Computed minimum direct gap, effective electron mass and effective hole mass for crystals that contain silicon

Listed below are the minimum direct gap, effective electron mass and effective hole mass of 13 crystals that contain silicon, as calculated with LDA in GPAW. The crystal structures had previously been relaxed with PBEsol.

```
crystal	structure	minimum direct gap (eV)	electron mass (mₑ)	hole mass (mₑ)
Si2CO6	C2	6.3	0.778	2.581
ZrSi2GeO8	I-4m2	1.3	0.369	1.885
Si4SnC5	Imm2	1.0	0.297	0.592
Si4SnC5	P3m1	2.4	0.333	0.607
SiGeSn2O8	P3	2.7	0.642	2.919
LiSiBSe4	I-4	2.9	2.176	0.536
Si2GeSnO8	Pmmm	2.0	0.299	1.413
Si3Ge3N8	Cc	3.4	0.400	1.417
ZnSiO3	R-3c	2.7	0.312	1.627
ZnSiN2	P3m1	0.9	0.254	0.684
SiO2	Fddd	5.5	0.521	2.299
Si4GeSnO12	C2	3.7	0.914	3.465
Mg2SiGeO6	R3	4.8	0.411	2.187
```

Crystals with a larger minimum direct gap tend to have a larger effective electron mass as well. The tendency does not hold for SiO2 and LiSiBSe4. With a minimum direct gap of 5.5 eV, SiO2 exceeds LiSiBSe4 (2.9 eV), but its effective electron mass, 0.521 mₑ, is smaller than that of LiSiBSe4, 2.176 mₑ.